Crystals of four elements and their shortest interatomic distance and c/a ratio

For 11 crystals of four elements, we calculated the shortest interatomic distance and c/a ratio with PBEsol as implemented in the unnamed code.

```
crystal     structure  shortest distance (Å)    c/a
LaZnSbO        P4/nmm                  2.388  2.250
Cu2ZnSnSe4        I-4                  2.384  2.000
LaAgSO         P4/nmm                  2.359  2.196
CuBiTeO        P4/nmm                  2.343  2.383
Tl2HgSiSe4      I-42m                  2.307  0.843
LaFeAsO        P4/nmm                  2.307  2.137
BaAg2GeS4       I-42m                  2.224  1.197
Ba2TaBiO6         R-3                  1.993  2.403
ScAlCO         P6_3mc                  1.803  3.137
BaGaGeH          P3m1                  1.733  1.183
SrGaSnH          P3m1                  1.732  1.135
```

No consistent trend connects the c/a ratio with the shortest interatomic distance in this table. Despite a similar c/a ratio, 1.197 for BaAg2GeS4 and 1.183 for BaGaGeH, the two crystals differ clearly in shortest interatomic distance: 2.224 Å against 1.733 Å. The 6 crystals that contain oxygen have a mean c/a ratio of 2.418, compared with 1.272 for the others.